This page collects calculated effective electron mass, effective hole mass and mean nearest-neighbour distance for 8 crystals that contain hafnium. The calculations used PBEsol in the unnamed plane-wave code.

| crystal | electron mass (mₑ) | hole mass (mₑ) | mean nearest-neighbour distance (Å) |
|---|---|---|---|
| BaHfIn2O6 (P4/mmm) | 0.450 | 0.70 | 2.195 |
| Hf4SiGeSn2O16 (P-4m2) | 0.472 | 1.51 | 1.863 |
| BaHfSn2O7 (Imma) | 0.309 | 1.03 | 2.104 |
| HfTiSiGeO8 (Pm) | 0.946 | 1.73 | 1.881 |
| Ca2ZrHfS6 (Pmc2_1) | 0.485 | 0.64 | 2.563 |
| CaHf2PbO6 (Imm2) | 0.515 | 1.73 | 2.144 |
| ZrHfS4 (Pc) | 0.838 | 0.36 | 2.510 |
| MgHfTa2O8 (P2) | 1.226 | 2.24 | 1.953 |

Where the mean nearest-neighbour distance is larger, the effective hole mass is usually smaller. MgHfTa2O8 breaks the pattern when set beside Hf4SiGeSn2O16. Its mean nearest-neighbour distance is larger (1.953 Å against 1.863 Å). Its effective hole mass, however, is larger (2.24 mₑ against 1.51 mₑ). Of all entries, Ca2ZrHfS6 has the largest mean nearest-neighbour distance, 2.563 Å. Hf4SiGeSn2O16 has the smallest one, 1.863 Å.